Crystals of space group Fmmm that contain oxygen: lattice parameter c, density and mean nearest-neighbour distance

We report here the lattice parameter c, density and mean nearest-neighbour distance of 9 crystals of space group Fmmm that contain oxygen. Each value comes from a SevenNet-0 calculation run in SevenNet.

| crystal | c (Å) | density (g/cm³) | mean nearest-neighbour distance (Å) |
|---|---|---|---|
| Li2CuAuO2 | 12.667 | 6.77 | 1.940 |
| Li2AgAuO2 | 13.244 | 7.01 | 2.033 |
| In2Sn2IBrO6 | 13.441 | 6.20 | 2.205 |
| SiGeO4 | 13.518 | 2.32 | 1.653 |
| TiSiO4 | 14.264 | 1.80 | 1.690 |
| HfSiO4 | 15.126 | 3.13 | 1.733 |
| TaSb3O8F4 | 15.354 | 5.14 | 1.949 |
| ZrSiO4 | 15.378 | 2.06 | 1.744 |
| Ta3SbO8F4 | 15.447 | 5.92 | 1.952 |

The density ranges from 1.80 g/cm³ for TiSiO4 to 7.01 g/cm³ for Li2AgAuO2. When the crystals are compared pairwise, the one with the larger mean nearest-neighbour distance mostly has the higher density too. Against this trend, Ta3SbO8F4 has a larger mean nearest-neighbour distance than Li2CuAuO2 (1.952 Å versus 1.940 Å), and still the density of Ta3SbO8F4 is lower: 5.92 g/cm³ against 6.77 g/cm³. If the table is split into the 4 crystals that contain silicon and the remainder, the mean density is 2.33 g/cm³ in the first group and 6.21 g/cm³ in the second.